The density of states near the Fermi level and formation energy shown for these 7 crystals of space group Pmm2 come from PBEsol calculations run in GPAW 26.7.0. Unlike the other columns, the mean atomic mass follows directly from the formula.

```
crystal    DOS within 0.2 eV of the Fermi level (states/eV per atom)  mean atomic mass (u)  formation energy (eV/atom)
Mn2Co3Pt3                                                      1.456                 109.0                       -0.07
Co3Au3Sn2                                                      1.125                 125.6                        0.16
Ti2PdPt                                                        1.085                  99.3                       -0.75
VCuSeO                                                         0.558                  52.4                       -0.85
TiMoSi2                                                        0.463                  50.0                       -0.46
ZnAg7                                                          0.265                 102.6                       -0.01
Ge5C3                                                          0.110                  49.9                        0.51
```

The mean atomic mass and the density of states near the Fermi level mostly rise together across the table. ZnAg7 runs against this: its mean atomic mass is higher than that of VCuSeO (102.6 u against 52.4 u), yet its density of states near the Fermi level is lower (0.265 states/eV per atom against 0.558 states/eV per atom). The highest density of states near the Fermi level is found for Mn2Co3Pt3 and the lowest for Ge5C3, with 1.456 states/eV per atom and 0.110 states/eV per atom.